Here we collect calculated values of the formation energy, volume per atom and product of resistivity and mean free path for 9 crystals that contain copper. Every value comes from PBEsol calculations run in VASP.

| crystal | structure | formation energy (eV/atom) | volume per atom (Å³) | resistivity × mean free path (×10⁻¹⁶ Ω m²) |
|---|---|---|---|---|
| TiCuAg | P3m1 | 0.10 | 14.911 | 9.20 |
| Co2Cu | CdI2 type | 0.07 | 10.710 | 7.15 |
| AlCu2 | P4/nmm | -0.06 | 13.204 | 6.46 |
| AlCu | CsCl type | -0.16 | 12.949 | 8.99 |
| CuPdSnSb | P3m1 | -0.29 | 19.255 | 10.09 |
| Al4CuRu | I422 | -0.32 | 15.057 | 9.63 |
| Al2Ni2Cu | I4/mmm | -0.40 | 11.914 | 9.19 |
| Al3NiCu | P3m1 | -0.44 | 13.962 | 14.33 |
| TiCuS2 | P-3m1 | -0.99 | 14.638 | 12.04 |

The product of resistivity and mean free path ranges from 6.46 ×10⁻¹⁶ Ω m² for AlCu2 up to 14.33 ×10⁻¹⁶ Ω m² for Al3NiCu. The formation energy and the product of resistivity and mean free path tend to move in opposite directions: a higher formation energy mostly goes with a smaller product of resistivity and mean free path. Compare TiCuAg with AlCu2. The formation energy is 0.10 eV/atom for TiCuAg and -0.06 eV/atom for AlCu2, so TiCuAg has the higher formation energy, but its product of resistivity and mean free path is larger: 9.20 ×10⁻¹⁶ Ω m² against 6.46 ×10⁻¹⁶ Ω m².